**Point defects in crystals that contain selenium: maximum shift of a host atom, gap between filled and empty levels and outward shift of the neighbours**

The data set contains 13 point defects in crystals that contain selenium. For each, the maximum shift of a host atom, gap between filled and empty levels and outward shift of the neighbours were calculated with PBE+D3(BJ), using the unnamed plane-wave code.

| crystal | crystal structure | defect | max. shift of a host atom (Å) | gap between filled and empty levels (eV) | mean outward shift of neighbours (Å) |
|---|---|---|---|---|---|
| W2Mo2Se7S | Cm | S-on-Se antisite (site 5 of 7), cell of 24 atoms | 0.02 | 0.793 | −0.024 |
| InSe | R3m | Se vacancy (site 2 of 2), cell of 27 atoms | 0.38 | 0.593 | −0.333 |
| WMo3SeS7 | P3m1 | Mo-on-W antisite, cell of 48 atoms | 0.01 | 0.579 | −0.001 |
| W4Se5S3 | Cm | S vacancy (site 3 of 3), cell of 23 atoms | 0.10 | 0.443 | −0.051 |
| In3TeSeS | Cm | Te-on-S antisite (site 1 of 2), cell of 36 atoms | 0.14 | 0.421 | 0.103 |
| Bi2TeSe2 | R-3m | Se vacancy, cell of 34 atoms | 0.15 | 0.379 | −0.134 |
| WSeS | P3m1 | S vacancy (site 4 of 4), cell of 35 atoms | 0.04 | 0.370 | −0.041 |
| Mo4Se5S3 | Cm | S vacancy (site 3 of 3), cell of 23 atoms | 0.08 | 0.293 | −0.030 |
| WMoSe2S2 | P3m1 | Se vacancy (site 1 of 4), cell of 35 atoms | 0.04 | 0.192 | −0.025 |
| BiSb3Te5Se | R3m | Se-on-Te antisite (site 4 of 5), cell of 30 atoms | 0.06 | 0.150 | −0.063 |
| W3MoSe8 | P-6m2 | W vacancy (site 2 of 2), cell of 35 atoms | 0.05 | 0.000 | −0.039 |
| Al2TeSe | R3m | Al vacancy (next to 1 Al and 3 Te), cell of 51 atoms | 1.17 | 0.000 | −0.694 |
| Bi2Sb4Te7Se2 | Cm | Sb vacancy (site 3 of 4), cell of 29 atoms | 0.18 | 0.000 | −0.105 |

In general, a larger outward shift of the neighbours is accompanied by a smaller maximum shift of a host atom, with some exceptions. The Te-on-S antisite in In3TeSeS and the S vacancy in WSeS run against the tendency: with an outward shift of the neighbours of 0.103 Å against −0.041 Å, the Te-on-S antisite in In3TeSeS has the larger outward shift of the neighbours, whereas its maximum shift of a host atom, 0.14 Å against 0.04 Å, is larger.